Grüneisen parameter, heat capacity at 300 K, elastic constant C33 and mean nearest-neighbour distance across crystals that contain arsenic

The table below lists Grüneisen parameter, heat capacity at 300 K, elastic constant C33 and mean nearest-neighbour distance for 8 crystals that contain arsenic. These are calculated values, obtained with PBEsol using VASP 6.6.1.

| crystal | Grüneisen parameter at 300 K | isobaric heat capacity at 300 K (J/(K·mol of atoms)) | C33 (GPa) | mean nearest-neighbour distance (Å) |
|---|---|---|---|---|
| CaRu2As2 (I4/mmm) | 1.65 | 23.8 | 148.68 | 2.57 |
| Al2GaAs3 (P3m1) | 0.57 | 22.5 | 140.96 | 2.46 |
| Ga3AlAs4 (P-4m2) | 0.71 | 23.0 | 108.31 | 2.45 |
| Ga4SbAs3 (I-42m) | 0.71 | 23.5 | 100.74 | 2.48 |
| Al2GaSbAs2 (I-4m2) | 0.60 | 22.8 | 97.03 | 2.51 |
| ZnSnAs2 (I-42d) | 0.66 | 23.7 | 90.79 | 2.50 |
| In4AsP3 (I-42m) | 0.55 | 23.0 | 90.38 | 2.56 |
| In4SbAs3 (I-42m) | 0.56 | 24.0 | 73.19 | 2.66 |

- Of all the entries, CaRu2As2 comes out with the highest elastic constant C33 (148.68 GPa) and In4SbAs3 with the lowest (73.19 GPa).
- The Grüneisen parameter and the elastic constant C33 broadly move together here. A larger Grüneisen parameter usually means a higher elastic constant C33, though not in every case.
- The trend does not hold everywhere. Ga4SbAs3 has a larger Grüneisen parameter than Al2GaAs3 (0.71 vs. 0.57), and still its elastic constant C33 (100.74 GPa) is lower than that of Al2GaAs3 (140.96 GPa).
- Among the crystals, 3 contain antimony. Their average elastic constant C33 is 90.32 GPa, against 115.82 GPa for the rest of the table.